## Calculated surface energy, ionisation energy and mean nearest-neighbour distance of films with (110) faces

We calculated the surface energy, ionisation energy and mean nearest-neighbour distance of 11 films with (110) faces with PBE, using Quantum ESPRESSO, and list them in the following table.

| crystal | crystal structure | film | surface energy (J/m²) | ionisation energy (eV) | mean nearest-neighbour distance (Å) |
|---|---|---|---|---|---|
| CsTlICl(110) | P4mm | 10.6 Å | 0.1 | 5.03 | 3.214 |
| CsKF2(110) | P4/mmm | 11.7 Å | 0.1 | 5.27 | 2.775 |
| ZnSe(110) | zinc blende | 10.1 Å | 0.3 | 5.68 | 2.440 |
| MgTe(110) | zinc blende | 6.9 Å | 0.3 | 5.67 | 2.764 |
| SrCa2F6(110) | Immm | 6.5 Å | 0.3 | 7.83 | 2.379 |
| GaP(110) | zinc blende | 9.7 Å | 0.8 | 5.33 | 2.362 |
| Sc2Si2O7(110) | C2/m | 5.1 Å | 0.9 | 6.92 | 1.717 |
| AlP(110) | zinc blende | 11.7 Å | 0.9 | 5.73 | 2.356 |
| Y2Si2O7(110) | C2/m | 5.4 Å | 1.0 | 6.10 | 1.743 |
| BP(110) | zinc blende | 16.1 Å | 2.0 | 5.50 | 1.947 |
| MgO(110) | rock salt | 4.5 Å | 2.3 | 4.46 | 2.077 |

For the 3 crystals that contain oxygen, the mean surface energy comes to 1.4 J/m². The other crystals average 0.6 J/m². Across the table, a higher surface energy generally occurs with a smaller mean nearest-neighbour distance. The trend does not hold for MgO(110) and Sc2Si2O7(110), among others: MgO(110) has the higher surface energy of the two (2.3 J/m² against 0.9 J/m²) but a larger mean nearest-neighbour distance (2.077 Å against 1.717 Å).